# Computed change in volume per atom and maximum gap near the Fermi level of selected point defects in crystals that contain titanium

The table below gives the change in volume per atom and maximum gap near the Fermi level of 7 point defects in crystals that contain titanium, which I calculated with r2SCAN+D3(BJ) in VASP 6.6.1.

| crystal | crystal structure | defect | change in volume (%) | max. gap near the Fermi level (eV) |
|---|---|---|---|---|
| TiZnAs2S8 | C2 | 6.25% P | 3.26 | 1.202 |
| TiS3 | P2_1/m | Zr-doped, cell of 32 atoms | 1.81 | 0.620 |
| Hf2TiS6 | P-3m1 | 12.5% In | −0.48 | 0.422 |
| TiSnSeS3 | P3m1 | Bi-doped, cell of 24 atoms | 2.37 | 0.279 |
| ZrTiSeS3 | P3m1 | Hf-doped, cell of 24 atoms | −0.27 | 0.255 |
| TiSn2Se2S4 | P3m1 | 12.5% Al | −1.42 | 0.229 |
| ZrTiS4 | P-3m1 | Nb-doped, cell of 24 atoms | −2.56 | 0.210 |

Crystals with a larger maximum gap near the Fermi level mostly have a larger change in volume per atom as well. Zr-doped TiS3 goes against this. Its maximum gap near the Fermi level is larger than that of Bi-doped TiSnSeS3 (0.620 eV against 0.279 eV), yet its change in volume per atom is smaller (1.81 % against 2.37 %). TiZnAs2S8 with 6.25% P has the largest change in volume per atom in the table, at 3.26 %, and Nb-doped ZrTiS4 the smallest, at −2.56 %.